Summary of elastic constant C44, transverse speed of sound, entropy at 298 K and elastic constant C12 for crystals that contain fluorine

For 9 crystals that contain fluorine, the elastic constant C44, transverse speed of sound, entropy at 298 K and elastic constant C12 were calculated with PET-OMAD-S in UPET 0.3.1. The results are given in the following table.

\begin{tabular}{lrrrrr}
\hline
crystal & structure & C44 (GPa) & transverse speed of sound (km/s) & entropy at 298 K (J/(K·mol of atoms)) & C12 (GPa) \\
\hline
RbMgF3 & cubic perovskite & 47.7 & 3.275 & 26 & 45.2 \\
RbZnF3 & cubic perovskite & 38.5 & 2.760 & 30 & 53.0 \\
CaClF & P4/nmm & 34.2 & 3.081 & 28 & 34.3 \\
CdSnF6 & R-3 & 26.8 & 1.790 & 29 & -5.6 \\
Cs2NaScF6 & Fm-3m & 23.5 & 2.167 & 32 & 27.1 \\
PbBrF & P4/nmm & 18.5 & 1.457 & 44 & 40.1 \\
BaBrF & P4/nmm & 17.9 & 1.805 & 40 & 25.7 \\
Ag2F & CdI2 type & 16.8 & 1.684 & 39 & 70.3 \\
NaHF2 & R-3m & 7.4 & 2.310 & 22 & 14.9 \\
\hline
\end{tabular}

In general, crystals with a higher entropy at 298 K have a lower transverse speed of sound, although the relation is not strict. The tendency is not followed by CaClF and NaHF2. Here CaClF has the higher entropy at 298 K, 28 J/(K·mol of atoms) compared with 22 J/(K·mol of atoms), while its transverse speed of sound of 3.081 km/s is higher than the value of 2.310 km/s for NaHF2.